We calculated the layer spacing and mean nearest-neighbour distance of 7 sheets that contain sulfur with LDA, using GPAW 26.7.0. The results are given in the table.

<table>
<tr><th>crystal</th><th>form</th><th>layer spacing (Å)</th><th>mean nearest-neighbour distance (Å)</th></tr>
<tr><td>MoS2</td><td>4 layers</td><td>6.0324</td><td>2.38</td></tr>
<tr><td>WS2</td><td>turned 180°, S over W</td><td>6.0712</td><td>2.38</td></tr>
<tr><td>NbS2</td><td>turned 180°, S over S</td><td>6.3427</td><td>2.44</td></tr>
<tr><td>GaInSeS</td><td>2 layers</td><td>7.8808</td><td>2.48</td></tr>
<tr><td>TaTeS</td><td>2 layers</td><td>6.3840</td><td>2.55</td></tr>
<tr><td>SnSeS</td><td>3 layers</td><td>5.8064</td><td>2.61</td></tr>
<tr><td>HfTeS</td><td>turned 180°, Te over Hf</td><td>6.3229</td><td>2.62</td></tr>
</table>

The layer spacing shows no clear trend with the mean nearest-neighbour distance.